# Calculated maximum atomic spin moment and maximum gap near the Fermi level of point defects in crystals that contain carbon

The maximum atomic spin moment and maximum gap near the Fermi level shown here for 7 point defects in crystals that contain carbon come from HSE06@PBE calculations run in GPAW 26.7.0. For the structures, we relied on a prior relaxation with r2SCAN.

| crystal | crystal structure | defect | max. spin moment of an atom (μB) | max. gap near the Fermi level (eV) |
|---|---|---|---|---|
| Na2PdC2 | P-3m1 | C vacancy, cell of 29 atoms | 0.30 | 1.092 |
| Cs2PtC2 | P-3m1 | C vacancy, cell of 29 atoms | 0.34 | 1.468 |
| BaC2S2N2 | C2/c | N vacancy, cell of 27 atoms | 0.20 | 2.380 |
| CO2 | P4_12_12 | 12.5% Sb | 0.22 | 3.181 |
| K2CaC2O6 | R-3m | 25% Sr | 0.11 | 3.232 |
| CaCO3 | R-3c | N-doped, cell of 40 atoms | 0.28 | 3.481 |
| CaH2CClO3 | C2/m | La-doped, cell of 32 atoms | 0.09 | 3.782 |

Among these, the C vacancy in Cs2PtC2 has the largest maximum atomic spin moment (0.34 μB) and La-doped CaH2CClO3 has the smallest maximum atomic spin moment (0.09 μB). On the whole, a larger maximum atomic spin moment goes along with a smaller maximum gap near the Fermi level in this table.

N-doped CaCO3 and the N vacancy in BaC2S2N2 go against the trend. With 0.28 μB against 0.20 μB, N-doped CaCO3 has the larger maximum atomic spin moment, yet its maximum gap near the Fermi level of 3.481 eV is larger than the 2.380 eV of the N vacancy in BaC2S2N2. The 3 crystals that contain calcium have a mean maximum atomic spin moment of 0.16 μB, the others one of 0.27 μB.